**Results for point defects in crystals that contain sulfur: distance to the site's neighbours, substitution energy and change in volume per atom**

Using UPET 0.3.1 with PET-OMat-S, we calculated the distance to the site's neighbours, substitution energy and change in volume per atom of 12 point defects in crystals that contain sulfur. The table summarizes the values.

<table>
<tr><th>crystal</th><th>crystal structure</th><th>defect</th><th>mean distance to neighbours (Å)</th><th>substitution energy (eV)</th><th>change in volume (%)</th></tr>
<tr><td>Sr2SeS</td><td>P4/mmm</td><td>P-doped, cell of 32 atoms</td><td>3.003</td><td>2.6</td><td>-0.493</td></tr>
<tr><td>PbS</td><td>rock salt</td><td>As-doped, cell of 32 atoms</td><td>2.975</td><td>1.5</td><td>0.015</td></tr>
<tr><td>Cd5Te2SeS2</td><td>R3m</td><td>Cl-doped, cell of 30 atoms</td><td>2.964</td><td>-0.3</td><td>2.050</td></tr>
<tr><td>Ag4SeS</td><td>Amm2</td><td>Bi-doped, cell of 24 atoms</td><td>2.948</td><td>1.3</td><td>-0.645</td></tr>
<tr><td>HfSiS</td><td>P4/nmm</td><td>Zr-doped, −1% biaxial strain in the (001) plane, cell of 24 atoms</td><td>2.732</td><td>-0.2</td><td>0.237</td></tr>
<tr><td>Zn2SeS</td><td>P3m1</td><td>Cd-doped, cell of 36 atoms</td><td>2.590</td><td>0.5</td><td>1.409</td></tr>
<tr><td>Zn3HgS4</td><td>Pm</td><td>Sb-doped, +2% biaxial strain in the (010) plane, cell of 32 atoms</td><td>2.570</td><td>2.6</td><td>1.732</td></tr>
<tr><td>Zn7TeSe2S4</td><td>R3m</td><td>Ga-doped, cell of 42 atoms</td><td>2.475</td><td>0.9</td><td>0.694</td></tr>
<tr><td>CrCuS2</td><td>R3m</td><td>As-doped, cell of 28 atoms</td><td>2.393</td><td>1.6</td><td>0.734</td></tr>
<tr><td>CuS2</td><td>Pa-3</td><td>Ni-doped, cell of 24 atoms</td><td>2.352</td><td>-0.6</td><td>-1.175</td></tr>
<tr><td>Ti2CuS4</td><td>spinel</td><td>Fe-doped, cell of 28 atoms</td><td>2.236</td><td>0.6</td><td>0.119</td></tr>
<tr><td>Al2S3</td><td>Cc</td><td>N-doped, cell of 30 atoms</td><td>1.791</td><td>2.3</td><td>-1.465</td></tr>
</table>

At the upper end of the distance to the site's neighbours values is P-doped Sr2SeS, with 3.003 Å. At the lower end is N-doped Al2S3, with 1.791 Å. There is no clear connection between the change in volume per atom and the distance to the site's neighbours of these crystals. The defects are neutral, and their energies are given for atoms exchanged with the pure elements.